Band gap, mean nearest-neighbour distance and density for crystals that contain oxygen, as calculated

Here we collect 12 crystals that contain oxygen together with their band gap, mean nearest-neighbour distance and density. Every value was calculated with optB88-vdW, using SIESTA 5.4.2.

| crystal | structure | band gap (eV) | mean nearest-neighbour distance (Å) | density (g/cm³) |
|---|---|---|---|---|
| NaLuO2 | I4_1/amd | 3.98 | 2.256 | 7.3 |
| CoBiSO2 | Pmm2 | 0.00 | 2.071 | 7.2 |
| TiTaO4 | Cmmm | 0.00 | 2.013 | 7.1 |
| W3Se4O5 | Amm2 | 0.00 | 2.037 | 5.8 |
| BaSrZr2O6 | P4/mmm | 3.16 | 2.271 | 5.7 |
| Sr2NbAlO6 | P4/mmm | 0.33 | 2.099 | 5.3 |
| Sr2ZrTiO6 | P4/mcc | 2.55 | 2.128 | 5.2 |
| MoO3 | P2_1/m | 1.62 | 1.786 | 4.7 |
| Mg2ZnO3 | I4/mmm | 2.48 | 2.127 | 4.6 |
| Mg3ZnO4 | C2/m | 3.20 | 2.124 | 4.3 |
| Mg3ZnO4 | P4/mmm | 2.68 | 2.124 | 4.3 |
| Li8S3O | Pm-3m | 3.17 | 2.285 | 1.7 |

If we compare two crystals, the one with the larger band gap will in most cases also have the larger mean nearest-neighbour distance. MoO3 and CoBiSO2 go against the tendency. Although the band gap of MoO3 is larger (1.62 eV versus 0.00 eV), its mean nearest-neighbour distance is smaller than that of CoBiSO2 (1.786 Å versus 2.071 Å). Mg3ZnO4 (C2/m) and Sr2ZrTiO6 also go against the tendency. Although Mg3ZnO4 (C2/m) has the larger band gap (3.20 eV compared with 2.55 eV), its mean nearest-neighbour distance (2.124 Å) is smaller than that of Sr2ZrTiO6 (2.128 Å).